**Crystals that contain arsenic: density and Poisson's ratio**

The following table holds calculated values. It gives the density and Poisson's ratio for 19 crystals that contain arsenic. The calculations used PBEsol in VASP.

\begin{tabular}{lrrr}
\hline
crystal & structure & density (g/cm³) & Poisson's ratio \\
\hline
Al2In2AsP3 & Pm & 3.992 & 0.285 \\
Ga2AsP & P-4m2 & 4.775 & 0.242 \\
BaRu2As2 & I4/mmm & 7.845 & 0.277 \\
InBAs2 & P-4m2 & 5.695 & 0.276 \\
Zn2GeSnAs4 & I-4 & 5.435 & 0.268 \\
NaAsTeSe & R3m & 5.008 & 0.260 \\
AlIn3SbAs3 & R3m & 5.262 & 0.300 \\
Ga5As2P3 & R3m & 4.658 & 0.242 \\
Ga5Sb2As2P & R3m & 5.249 & 0.257 \\
B4AsP3 & Amm2 & 3.635 & 0.141 \\
FeAs2 & Pnnm & 7.743 & 0.194 \\
Al3Sb2As & Cmcm & 5.157 & 0.358 \\
Al4Sb2AsP & I-4 & 3.772 & 0.274 \\
BaBe2As2 & I4/mmm & 5.293 & 0.234 \\
In5Sb2As3 & I-4m2 & 5.634 & 0.298 \\
RbSr2AsI2 & P-6m2 & 4.275 & 0.263 \\
Al2GaInSb3As & Pm & 4.890 & 0.282 \\
SrCaFe4As4 & Cmmm & 6.563 & 0.228 \\
Al2GaAs3 & I-4m2 & 4.218 & 0.261 \\
\hline
\end{tabular}

The Poisson's ratio ranges from 0.141 for B4AsP3 to 0.358 for Al3Sb2As. The Poisson's ratio does not follow the density in any clear way here.

The calculations do not settle whether all of these crystals can be made. Some of them are purely hypothetical.